The following table gives the calculated formation energy and volume per atom of 8 crystals of space group Cm. The calculations were carried out with PBEsol in the unnamed code. It should be borne in mind that the mean atomic mass is determined by the chemical formula alone and was not calculated. It should be kept in mind that these calculations say nothing about whether all of the crystals can be made. Some of them exist only on paper.

```
crystal,formation energy (eV/atom),volume per atom (Å³),mean atomic mass (u)
YAl3Ga2N6,-1.08,11.873,32.8
LaScTaNbO8,-3.15,13.252,48.8
Si3Ge6Sn,0.04,22.894,63.9
ZnBe2CdSe4,-0.67,20.623,64.0
Zn4Se3S,-0.70,21.549,66.3
Ag2Sb2Te3S3,0.06,27.461,93.8
ScGe2SbTe5,-0.37,29.049,105.6
GaIn7Sb7As,-0.08,32.956,112.5
```

Among the crystals listed, GaIn7Sb7As has the largest volume per atom, at 32.956 Å³, whereas the smallest volume per atom, 11.873 Å³, belongs to YAl3Ga2N6. The mean atomic mass tends to be higher where the volume per atom is larger. The tendency does not hold for Si3Ge6Sn and ZnBe2CdSe4. Here Si3Ge6Sn has the larger volume per atom (22.894 Å³, against 20.623 Å³ for ZnBe2CdSe4), but its mean atomic mass, 63.9 u, is lower than the 64.0 u found for ZnBe2CdSe4. Averaged over the 3 crystals that contain antimony, the volume per atom amounts to 29.822 Å³. For the rest of the table the corresponding mean is 18.038 Å³.